Point defects in crystals that contain aluminium compared by maximum gap near the Fermi level and maximum atomic spin moment

For 6 point defects in crystals that contain aluminium, the maximum gap near the Fermi level and maximum atomic spin moment were calculated in GPAW at the MS2 level and are listed below. Before these calculations, all structures were relaxed using PBE.

```
crystal      crystal structure                                                                               defect  max. gap near the Fermi level (eV)  max. spin moment of an atom (μB)
TaAlPb2O6               P4/mmm                                           O vacancy (next to 2 Ta), cell of 29 atoms                                0.99                              0.00
Al4GaP5                    I-4                                           P vacancy (next to 4 Al), cell of 29 atoms                                1.02                              0.05
Al3Ga2As2P3               Imm2                                                     P interstitial, cell of 31 atoms                                0.71                              0.14
GaAlAs2                     Cm                                           Al vacancy (site 3 of 3), cell of 23 atoms                                0.64                              0.15
Al4PN3                      Pm  Al vacancy (site 4 of 4), +1.5% biaxial strain in the (001) plane, cell of 31 atoms                                0.57                              0.21
Mg2NbAlO6                   R3                                                                               25% Au                                1.99                              0.48
```

No clear relation between maximum atomic spin moment and maximum gap near the Fermi level shows up in this table. The 3 crystals that contain phosphorus have a mean maximum gap near the Fermi level of 0.77 eV. The others average 1.21 eV.